Each row of the table is one of 10 gallium-doped crystals, and the columns give the change in volume per atom, distance to the site's neighbours and substitution energy. These values were obtained by calculation with r2SCAN+rVV10 in the unnamed plane-wave code.

| crystal | crystal structure | defect | change in volume (%) | mean distance to neighbours (Å) | substitution energy (eV) |
|---|---|---|---|---|---|
| SnSb2Te4 | R-3m | Ga-doped, cell of 28 atoms | −2.43 | 3.039 | 0.3 |
| Si | Ia-3 | Ga-doped, cell of 64 atoms | 0.03 | 2.431 | 0.4 |
| SnO | P4/nmm | Ga-doped, cell of 32 atoms | −2.90 | 2.142 | 0.4 |
| Ca2SnO4 | Pbam | Ga-doped, cell of 56 atoms | −0.77 | 2.056 | 2.4 |
| SrTiO3 | cubic perovskite | Ga-doped, cell of 40 atoms | −0.03 | 1.971 | 6.1 |
| NbN | NiAs type | Ga-doped, cell of 48 atoms | −0.03 | 2.262 | 4.1 |
| Al8SbAs7 | C2 | Ga-doped, cell of 32 atoms | −0.08 | 2.493 | 0.3 |
| AlFeCo2 | Heusler | Ga-doped, cell of 32 atoms | 0.06 | 2.448 | 0.5 |
| Co | hcp | Ga-doped, cell of 36 atoms | 1.10 | 2.501 | −0.2 |
| CoSi2 | fluorite | Ga-doped, cell of 24 atoms | 3.22 | 2.487 | 2.3 |

The highest substitution energy belongs to Ga-doped SrTiO3 (6.1 eV), the lowest to Ga-doped Co (−0.2 eV). There is a tendency here, though not a strict law. A higher substitution energy generally goes with a smaller distance to the site's neighbours. Not every pair follows this rule. Ga-doped CoSi2 has a higher substitution energy than Ga-doped SnO (2.3 eV against 0.4 eV), yet its distance to the site's neighbours is larger: 2.487 Å against 2.142 Å. Group the crystals by whether they contain oxygen. The 3 that do have a mean substitution energy of 3.0 eV, the others one of 1.1 eV.

Each defect is neutral, and its energy is for atoms exchanged with the pure elements.